**Young's modulus and volume per atom of crystals of space group P-43m: calculated values**

Calculations with LDA in VASP gave the Young's modulus and volume per atom of 19 crystals of space group P-43m, which the table reports.

```
crystal	Young's modulus (GPa)	volume per atom (Å³)
Cd3HgTe4	40.55	33.2
Cd4Te3Se	41.45	31.6
ZnCd3Te4	46.69	31.5
Mg4Te3Se	34.78	30.6
Zn3CdTe4	58.57	28.5
Na2Zn3Te4	21.12	28.4
Cd3HgSe4	43.04	27.5
In4As3P	73.78	26.8
Sn3As4	62.19	26.4
Ga4Sb3As	86.56	26.3
Ga4SbAs3	103.01	23.5
Ga3InAs4	99.24	23.4
Zn3HgSe4	67.67	23.2
Si3As4	106.63	20.8
Zn3BeSe4	89.28	20.3
SiSn3C4	260.31	14.1
Ga4PN3	216.51	13.0
Mg3ZnO4	122.80	11.5
Si3SnC4	365.32	11.4
```

Ordering the crystals by volume per atom shows that the Young's modulus is generally lower where the volume per atom is larger. The tendency does not hold for Cd4Te3Se compared with Na2Zn3Te4. Although the volume per atom of Cd4Te3Se is larger, at 31.6 Å³ against 28.4 Å³, its Young's modulus of 41.45 GPa is higher than the 21.12 GPa of Na2Zn3Te4. A mean Young's modulus of 244.09 GPa is found for the 3 crystals that contain silicon, compared with 75.45 GPa for the rest.